Minimum direct gap and effective electron mass of crystals of three elements

Below are 11 crystals of three elements with their minimum direct gap and effective electron mass. The values come from RPBE calculations run in SIESTA. The crystal structures were relaxed beforehand with PBE.

<table>
<tr><th>crystal</th><th>minimum direct gap (eV)</th><th>electron mass (mₑ)</th></tr>
<tr><td>W3MoO12 (P4)</td><td>0.3</td><td>0.229</td></tr>
<tr><td>Ga3InN4 (P3m1)</td><td>0.7</td><td>0.107</td></tr>
<tr><td>RuTeSe (Pmn2_1)</td><td>0.9</td><td>0.750</td></tr>
<tr><td>Sc3InN4 (P-6m2)</td><td>1.3</td><td>0.252</td></tr>
<tr><td>GaIn3O6 (R3)</td><td>1.3</td><td>0.153</td></tr>
<tr><td>Al3InN4 (P3m1)</td><td>1.5</td><td>0.282</td></tr>
<tr><td>ScIn3O6 (R3)</td><td>2.2</td><td>0.267</td></tr>
<tr><td>NbAsO5 (P4/nmm)</td><td>3.0</td><td>0.472</td></tr>
<tr><td>ScGaO3 (C2/m)</td><td>3.4</td><td>0.465</td></tr>
<tr><td>HfGeO4 (I4_1/a)</td><td>4.2</td><td>0.724</td></tr>
<tr><td>LaScO3 (P2_1/m)</td><td>4.3</td><td>0.823</td></tr>
</table>

LaScO3 has the largest effective electron mass in the table, 0.823 mₑ. The smallest effective electron mass belongs to Ga3InN4, at 0.107 mₑ. The minimum direct gap mostly follows the effective electron mass. A larger effective electron mass usually comes with a larger minimum direct gap. Not every crystal fits. RuTeSe has the larger effective electron mass (0.750 mₑ, against 0.267 mₑ for ScIn3O6) but the smaller minimum direct gap (0.9 eV, against 2.2 eV).